### Calculated surface energy and mean nearest-neighbour distance of films with (11-20) faces

The surface energy and mean nearest-neighbour distance of 11 films with (11-20) faces are shown below. They were computed with LAMMPS 22 Jul 2025 at the Tersoff level.

\begin{tabular}{lrrrr}
\hline
crystal & crystal structure & film & surface energy (J/m²) & mean nearest-neighbour distance (Å) \\
\hline
Si3C(11-20) & R3m & 8.5 Å & 0.89 & 1.9943 \\
Si9C(11-20) & R3m & 7.4 Å & 1.03 & 2.1602 \\
SiC2(11-20) & P-3m1 & 4.4 Å & 1.70 & 1.5849 \\
SiC(11-20) & P3m1 & 9.3 Å & 2.33 & 1.7266 \\
SiC7(11-20) & P3m1 & 6.6 Å & 0.70 & 1.5758 \\
Si5C3(11-20) & P3m1 & 6.3 Å & 1.75 & 1.8484 \\
ZnO(11-20) & wurtzite & 6.6 Å & 0.64 & 1.9169 \\
Si2C(11-20) & P3m1 & 6.4 Å & 1.73 & 1.9376 \\
Si4C(11-20) & R3m & 7.0 Å & 0.74 & 2.0907 \\
GaAs(11-20) & wurtzite & 10.1 Å & 0.92 & 2.4412 \\
Si7C(11-20) & P3m1 & 9.1 Å & 0.77 & 2.1569 \\
\hline
\end{tabular}

Of the crystals in the table, GaAs(11-20) has the largest mean nearest-neighbour distance, at 2.4412 Å. SiC7(11-20) has the smallest, at 1.5758 Å. These crystals show no clear trend in the mean nearest-neighbour distance with the surface energy. With a surface energy of 1.70 J/m², SiC2(11-20) is close to Si2C(11-20) at 1.73 J/m². Yet the mean nearest-neighbour distance of SiC2(11-20) is 1.5849 Å, against 1.9376 Å for Si2C(11-20).